# Films with (100) faces: electron affinity, ionisation energy and minimum direct gap

The table below lists electron affinity, ionisation energy and minimum direct gap for 19 films with (100) faces, all calculated at the PBE+D3 level with SIESTA 5.4.2. As input, the calculations used structures previously relaxed with PBEsol.

| crystal | crystal structure | film | electron affinity (eV) | ionisation energy (eV) | minimum direct gap (eV) |
|---|---|---|---|---|---|
| Sr2Ca2Bi2O(100) | Imm2 | 4.8 Å | 0.879 | 2.0 | 1.09 |
| Mg2SiSnN4(100) | I-4 | 4.7 Å | 3.382 | 4.3 | 1.02 |
| SiGeSn(100) | Imm2 | 8.3 Å, H-capped | 3.587 | 4.4 | 0.83 |
| In5SbAs4(100) | I-4m2 | 8.8 Å | 3.820 | 4.6 | 0.82 |
| MgSiN2(100) | Pna2_1 | 5.3 Å | 2.163 | 4.7 | 2.53 |
| Hg5Te4S(100) | Imm2 | 6.8 Å | 3.813 | 5.0 | 1.19 |
| Al2Ga2InP5(100) | Imm2 | 7.8 Å | 4.112 | 5.2 | 1.66 |
| Al2In3As5(100) | Imm2 | 4.2 Å | 3.519 | 5.3 | 1.73 |
| CdO(100) | P4_2/mnm | 6.1 Å | 4.658 | 5.3 | 0.64 |
| Zn5Te4Se(100) | Imm2 | 4.2 Å | 2.498 | 5.4 | 2.86 |
| AlGa2P3(100) | I-4m2 | 7.7 Å | 4.137 | 5.4 | 1.82 |
| MgHg4S5(100) | I-4m2 | 4.1 Å | 3.663 | 5.4 | 1.78 |
| MgCd4Se4S(100) | Imm2 | 6.4 Å | 3.726 | 5.5 | 1.73 |
| GaAlN2(100) | Pmn2_1 | 9.4 Å | 3.250 | 5.8 | 2.53 |
| CsPbBr3(100) | I4/mcm | 8.1 Å | 3.325 | 5.9 | 2.61 |
| Cd2HgF6(100) | Immm | 5.8 Å | 4.380 | 6.7 | 2.28 |
| Al2O3(100) | C2/m | 11.5 Å | 2.546 | 7.0 | 4.54 |
| Ga2O3(100) | C2/m | 11.9 Å | 4.793 | 7.0 | 2.20 |
| SnSiO4(100) | P-42_1m | 8.9 Å | 5.619 | 7.5 | 1.84 |

Among these crystals, SnSiO4(100) has the highest ionisation energy (7.5 eV) and Sr2Ca2Bi2O(100) the lowest (2.0 eV). As a rule, a larger minimum direct gap goes along with a higher ionisation energy in this table. For MgSiN2(100) and MgCd4Se4S(100), things go the other way: MgSiN2(100) leads in minimum direct gap with 2.53 eV against 1.73 eV, but its ionisation energy is lower, at 4.7 eV compared with 5.5 eV. Another exception concerns Zn5Te4Se(100) and SnSiO4(100). With 2.86 eV against 1.84 eV, Zn5Te4Se(100) has the larger minimum direct gap of the two, but its ionisation energy (5.4 eV) is lower than that of SnSiO4(100) (7.5 eV).